For 20 elemental crystals, the table gives the volume per atom and density as RPBE+D4 calculations in the unnamed code yield them.

```
crystal  structure  volume per atom (Å³)  density (g/cm³)
Mg        P6_3/mmc                 23.26             1.74
Mg             hcp                 23.25             1.74
Si         diamond                 19.54             2.39
Al             fcc                 15.61             2.87
C         P6_3/mmc                  5.60             3.56
C          diamond                  5.59             3.57
Y              fcc                 32.28             4.57
Sn         diamond                 35.32             5.58
I           I4/mmm                 35.22             5.98
Sn        I4_1/amd                 26.91             7.33
Nb             fcc                 18.48             8.35
Cu          I4/mmm                 11.27             9.36
Cu             fcc                 11.21             9.41
Ag             fcc                 16.88            10.61
Bi             bcc                 29.94            11.59
Ru             hcp                 13.48            12.45
Rh             fcc                 13.39            12.76
Ta             hcp                 18.62            16.14
W              bcc                 15.73            19.41
Os             hcp                 13.96            22.63
```

With almost equal volume per atom (15.61 Å³ for Al, 15.73 Å³ for W), the two crystals still reach quite different values of density, 2.87 g/cm³ and 19.41 g/cm³. In this set, the density does not follow the volume per atom in any recognizable way. The density follows from two quantities, the mean atomic mass and the volume per atom. Dividing the first, in u, by the second, in Å³, and multiplying by 1.6605 yields g/cm³.